### Crystals of space group Ibam: calculated formation energies

For 6 crystals of space group Ibam, the table shows the formation energies. These were obtained from LDA calculations in VASP 6.6.1. The mean atomic mass is not a result of the calculations. It follows from the formula.

| crystal | mean atomic mass (u) | formation energy (eV/atom) |
|---|---|---|
| Ba2I2O | 109 | −2.5922 |
| Ba2Br2O | 90 | −2.7884 |
| Ba2Cl2O | 72 | −2.8946 |
| Cs2ZnS2 | 79 | −1.1975 |
| Cs2FeS2 | 77 | −0.9384 |
| Cs2MnS2 | 77 | −0.9488 |

The formation energy ranges from −2.8946 eV/atom for Ba2Cl2O to −0.9384 eV/atom for Cs2FeS2. In this table, the formation energy and the mean atomic mass show no clear relation. Consider Ba2Cl2O −2.8946 eV/atom, Ba2Br2O −2.7884 eV/atom, Ba2I2O −2.5922 eV/atom. Only one element changes, going down its group. The formation energy grows each time. The mean formation energy is −1.0282 eV/atom for the 3 crystals that contain sulfur. It is −2.7584 eV/atom for the remaining crystals.